### Work function and mean nearest-neighbour distance, films that contain mercury

The table lists work function and mean nearest-neighbour distance for 8 films that contain mercury, calculated with PBE in VASP 6.6.1.

```
crystal           crystal structure                     film  work function (eV)  mean nearest-neighbour distance (Å)
Hg2As3I(001)                   C2/c                   16.6 Å               4.377                               2.6152
HgSb4(001)                   P2_1/c                   19.1 Å               4.427                               2.8432
Na3In2Hg4(10-10)                  –  14 Å, In at the surface               3.830                               3.1008
KHg2(110)                      Imma                    9.0 Å               2.782                               3.2960
GaHg(001)                     P2_13                   11.4 Å               4.141                               2.7749
MgNi4HgSi2(110)                   –   8 Å, Mg at the surface               4.147                               2.4147
Ni2HgSi(110)                      –   8 Å, Hg at the surface               4.598                               2.4352
ZnNi2Hg(110)                      –   8 Å, Hg at the surface               4.540                               2.5129
```

A larger work function generally goes with a smaller mean nearest-neighbour distance here, though not in every case. One exception: the work function of HgSb4(001) is larger than that of MgNi4HgSi2(110), 4.427 eV against 4.147 eV, yet its mean nearest-neighbour distance, 2.8432 Å, is larger than 2.4147 Å. For the 3 crystals that contain nickel, mean work function is 4.428 eV. For all others it is 3.911 eV.